We calculated distance to the site's neighbours and change in volume per atom for 8 point defects in crystals that contain lanthanum with PBEsol, using the unnamed code, and put the results in the table below.

| crystal | crystal structure | defect | mean distance to neighbours (Å) | change in volume (%) |
|---|---|---|---|---|
| KLaRuO4 | I4mm | 25% N, +3% biaxial strain in the (001) plane | 1.834 | -0.403 |
| LaYNb2O8 | C2 | Ta-doped, cell of 24 atoms | 1.904 | -0.055 |
| LaGaO3 | R-3c | Al-doped, cell of 40 atoms | 1.913 | -0.966 |
| LaBi2IO4 | P4/mmm | Sn-doped, cell of 32 atoms | 2.155 | -0.819 |
| LaRh3B | Pm-3m | P-doped, cell of 40 atoms | 2.217 | 1.996 |
| La3SnO3 | C2/m | Se-doped, cell of 28 atoms | 2.871 | 3.381 |
| LaAs | rock salt | 12.5% Sn | 3.148 | 2.043 |
| LaBi2 | Cmce | Zr-doped, cell of 24 atoms | 3.266 | -1.815 |

Of all the crystals listed, Se-doped La3SnO3 comes out with the largest change in volume per atom, 3.381 %, while Zr-doped LaBi2 has the smallest, -1.815 %. As far as this table goes, change in volume per atom and distance to the site's neighbours look unrelated.